### Calculated electron affinity, minimum direct gap and ionisation energy of sheets that contain sulfur

The table lists the electron affinity, minimum direct gap and ionisation energy of 17 sheets that contain sulfur, calculated with HSE06 in VASP. Before the property calculations, each structure was relaxed with r2SCAN.

| crystal | electron affinity (eV) | minimum direct gap (eV) | ionisation energy (eV) |
|---|---|---|---|
| Hf2Se3S | 4.8 | 1.531 | 6.28 |
| Ti2W2MoS10 | 6.0 | 0.489 | 6.50 |
| W2MoS6 | 4.1 | 2.124 | 6.20 |
| HfS2 | 4.8 | 3.014 | 6.99 |
| HfSn2S6 | 5.4 | 2.419 | 7.27 |
| Pt2SnS6 | 4.4 | 2.728 | 6.80 |
| SnS2 | 4.9 | 2.758 | 7.40 |
| Sc2Pb2S5 | 5.4 | 2.101 | 6.57 |
| HfTiS4 | 5.3 | 1.338 | 6.66 |
| WMoTe3S | 3.8 | 1.448 | 5.21 |
| Zr2Se3S | 4.9 | 1.435 | 6.35 |
| Ge2Bi2S5 | 5.0 | 1.232 | 6.14 |
| GaS | 3.5 | 3.683 | 6.77 |
| ZrHfSn2S8 | 5.1 | 2.412 | 7.23 |
| GeSnS4 | 5.3 | 2.057 | 7.15 |
| Ge2Sb2S5 | 4.8 | 0.995 | 5.76 |
| PtS2 | 4.4 | 2.891 | 7.04 |

The minimum direct gap is largest for GaS, at 3.683 eV, and smallest for Ti2W2MoS10, at 0.489 eV. Crystals with a larger minimum direct gap tend to have a higher ionisation energy as well. W2MoS6 runs against this trend: its minimum direct gap is larger than that of HfTiS4 (2.124 eV against 1.338 eV), yet its ionisation energy is lower (6.20 eV against 6.66 eV). The mean minimum direct gap is 1.354 eV among the 3 crystals that contain molybdenum and 2.185 eV among the rest.